# Computed band gaps of crystals with the zinc-blende structure

PBEsol+D3 calculations in GPAW supplied the band gaps of the 11 crystals with the zinc-blende structure in the following table. The structures used here come from an earlier relaxation carried out with r2SCAN. The mean atomic mass is not a calculated result. It follows directly from the chemical formula.

```
crystal	mean atomic mass (u)	band gap (eV)
SiC	20	1.264
AlP	29	1.489
ZnS	49	2.007
ZnSe	72	1.180
GaAs	72	0.472
AlSb	74	1.165
MgTe	76	2.316
InAs	95	0.000
ZnTe	96	1.142
InSb	118	0.000
TlBi	207	0.000
```

On the whole, the band gap is smaller where the mean atomic mass is higher. MgTe and SiC do not fit the pattern. With 76 u, MgTe has a higher mean atomic mass than SiC with 20 u, yet the band gap of MgTe (2.316 eV) is larger than that of SiC (1.264 eV). InAs and ZnTe have almost the same mean atomic mass (95 u and 96 u) but a clearly different band gap (0.000 eV and 1.142 eV). Replacing one element by the next member down its group lowers the band gap each time (ZnS 2.007 eV, ZnSe 1.180 eV, ZnTe 1.142 eV).